Calculated values of transverse speed of sound, density of states near the Fermi level and elastic constant C44 follow for 11 crystals of the Cu3Au type. Method: r2SCAN+rVV10. Program: VASP 6.6.1.

```
crystal  transverse speed of sound (km/s)  DOS within 0.2 eV of the Fermi level (states/eV per atom)  C44 (GPa)
NbIr3                                 3.4                                                      0.348      265.3
Ru3Mo                                 3.8                                                      0.868      237.7
TaRu3                                 3.2                                                      1.048      188.4
Ni3Si                                 3.8                                                      0.543      152.7
GaNi3                                 3.1                                                      0.598      136.3
MnPt3                                 2.4                                                      0.702      126.9
InPt3                                 2.0                                                      0.722       94.5
CdPt3                                 1.8                                                      0.882       81.9
HgPd3                                 1.6                                                      0.942       60.5
Ag3Hg                                 1.5                                                      0.248       39.9
ScIn3                                 2.0                                                      0.463       25.5
```

The elastic constant C44 and the transverse speed of sound broadly rise together in this table. Not every pair follows the tendency. HgPd3 has a higher elastic constant C44 than ScIn3 (60.5 GPa and 25.5 GPa), but its transverse speed of sound is lower (1.6 km/s and 2.0 km/s).